# Table of minimum direct gap and surface energy for films that contain oxygen

This table gives 13 films that contain oxygen with their minimum direct gap and surface energy, calculated in the unnamed plane-wave code with HSE06.

| crystal | crystal structure | film | minimum direct gap (eV) | surface energy (J/m²) |
|---|---|---|---|---|
| ZnAlNO(100) | Pca2_1 | 13.7 Å | 3.074 | 1.630 |
| Ba3Lu2O6(101) | I4/mmm | 12.6 Å | 3.905 | 0.647 |
| CaSnO3(10-11) | R-3 | 13.6 Å | 3.808 | 1.360 |
| ScZrTaO6(100) | P4_2nm | 9.6 Å | 5.215 | 1.159 |
| TeO2(100) | P2_12_12_1 | 6.4 Å | 3.764 | 0.463 |
| Ca2PtO4(100) | Pbam | 8.6 Å | 1.556 | 1.979 |
| AlWO4(110) | C2/m | 9.7 Å | 2.243 | 1.492 |
| K2Ge2Pb2O7(10-10) | P-3 | 15.0 Å | 3.814 | 0.601 |
| Ba2ZrO4(100) | I4/mmm | 10.4 Å | 3.848 | 0.903 |
| Ba3ZnN2O(110) | P4/mmm | 14.4 Å | 1.257 | 0.346 |
| SnPb3O6(11-20) | R-3 | 11.9 Å | 1.933 | 0.631 |
| Ba4P2O(110) | Cmce | 9.7 Å | 1.447 | 0.558 |
| TiO2(110) | Pbcn | 3.5 Å | 5.019 | 0.663 |

Ca2PtO4(100) has the highest surface energy at 1.979 J/m². Ba3ZnN2O(110) has the lowest surface energy at 0.346 J/m². Between minimum direct gap and surface energy the table shows no evident link. Mean surface energy: 0.614 J/m² for the 4 crystals that contain barium, 1.109 J/m² for the others.